The following 8 crystals that contain oxygen are shown with longitudinal speed of sound, shear modulus and Poisson's ratio. The calculations used MACE-MPA-0+D3(BJ) and were run in MACE.

```
crystal	longitudinal speed of sound (km/s)	shear modulus (GPa)	Poisson's ratio
ZrHf5Si2O16 (I-4m2)	6.56	92.62	0.3315
Ba3Ti2SnO9 (Amm2)	6.02	80.22	0.2289
YGaIn2O6 (R3)	6.04	60.57	0.3262
Mg2ScGa3O8 (Cm)	7.22	59.21	0.3367
SnTeO4 (Cmmm)	6.30	57.45	0.3517
GaInP6O18 (P1)	5.75	40.52	0.2022
LiAuO (I4/mmm)	3.61	30.96	0.3278
LaGaB2O6 (R3)	5.58	30.51	0.3645
```

In general, the higher the shear modulus, the higher the longitudinal speed of sound. An exception is Ba3Ti2SnO9. It has a higher shear modulus than Mg2ScGa3O8 (80.22 GPa and 59.21 GPa), yet a lower longitudinal speed of sound (6.02 km/s and 7.22 km/s). For shear modulus, LiAuO and LaGaB2O6 are close, at 30.96 GPa and 30.51 GPa. For longitudinal speed of sound they are far apart, at 3.61 km/s and 5.58 km/s.